In this round I calculated densities of states near the Fermi level for 14 crystals that contain tungsten using Quantum ESPRESSO 7.5 with PBE, and I list the values here. For the structures I used geometries previously relaxed with r2SCAN. Unlike the other columns, the mean atomic mass needs no calculation beyond the formula.

| crystal | structure | mean atomic mass (u) | DOS within 0.2 eV of the Fermi level (states/eV per atom) |
|---|---|---|---|
| TiWSi4 | Amm2 | 57.3 | 0.56 |
| ZrWC2 | P-6m2 | 74.8 | 0.17 |
| Al5RuW2 | P4/mmm | 75.5 | 0.56 |
| NbWCN | Pmma | 75.7 | 0.23 |
| TiWC | P3m1 | 81.2 | 0.32 |
| NbWC | P4/nmm | 96.3 | 0.47 |
| Ta2WC3 | P-3m1 | 97.0 | 0.38 |
| TaW2N3 | R32 | 98.4 | 0.46 |
| AlW | P3m1 | 105.4 | 0.66 |
| TiW | R3 | 115.9 | 0.92 |
| TiW | CsCl type | 115.9 | 1.67 |
| TiW | P3m1 | 115.9 | 1.34 |
| Ru3W | R-3m | 121.8 | 1.49 |
| TaW | P3m1 | 182.4 | 0.89 |

I see a general tendency for a higher mean atomic mass to go with a higher density of states near the Fermi level. The trend does not hold for TiWC and TiWSi4. Although the mean atomic mass of TiWC is higher (81.2 u compared with 57.3 u), its density of states near the Fermi level of 0.32 states/eV per atom is lower than the 0.56 states/eV per atom of TiWSi4. I see a further case with Ta2WC3 and Al5RuW2: Ta2WC3 has the higher mean atomic mass (97.0 u, compared with 75.5 u for Al5RuW2), but its density of states near the Fermi level is lower, at 0.38 states/eV per atom against 0.56 states/eV per atom.